A look at change in volume per atom and distance to the site's neighbours in point defects in crystals that contain titanium

Here are 10 point defects in crystals that contain titanium, with their change in volume per atom and distance to the site's neighbours as calculated with PET-OMat-S using UPET 0.3.1.

```
crystal    crystal structure                                           defect  change in volume (%)  mean distance to neighbours (Å)
HfTiSi4                 Amm2                                           25% Ga                  2.19                            2.696
TiNbGe4                 F222                                           25% Ta                 -0.06                            2.816
ZrTiPb2O6               P4mm                       Lu-doped, cell of 40 atoms                  2.99                            2.156
Ti                       hcp                                         5.56% Ga                 -1.06                            2.863
HfTiSi2               P2_1/m  25% Sc, −0.8% biaxial strain in the (001) plane                  0.37                            2.708
TiFe2               P6_3/mmc                                         4.17% Mo                  1.22                            2.464
TiZnO3                   R3c                       Zr-doped, cell of 40 atoms                  1.72                            2.037
HfTi5N6                 P2/m                                           10% Pb                  6.43                            2.407
TiTa2Co9              P4/mmm                                         11.1% Ni                  0.30                            2.544
TiPt3               P6_3/mmc                                         8.33% Au                  0.90                            2.812
```

Ti with 5.56% Ga tops the list for distance to the site's neighbours with 2.863 Å, while Zr-doped TiZnO3 comes last with 2.037 Å. Where the change in volume per atom is larger, the distance to the site's neighbours is mostly smaller. HfTiSi4 with 25% Ga and TiFe2 with 4.17% Mo go against this tendency. HfTiSi4 with 25% Ga has the larger change in volume per atom (2.19 % against 1.22 %), yet its distance to the site's neighbours is larger than that of TiFe2 with 4.17% Mo: 2.696 Å compared with 2.464 Å. Also at odds with the tendency are HfTi5N6 with 10% Pb and Zr-doped TiZnO3. Of the two, HfTi5N6 with 10% Pb has the larger change in volume per atom, at 6.43 % against 1.72 % for Zr-doped TiZnO3, and yet its distance to the site's neighbours of 2.407 Å is larger than the 2.037 Å of Zr-doped TiZnO3.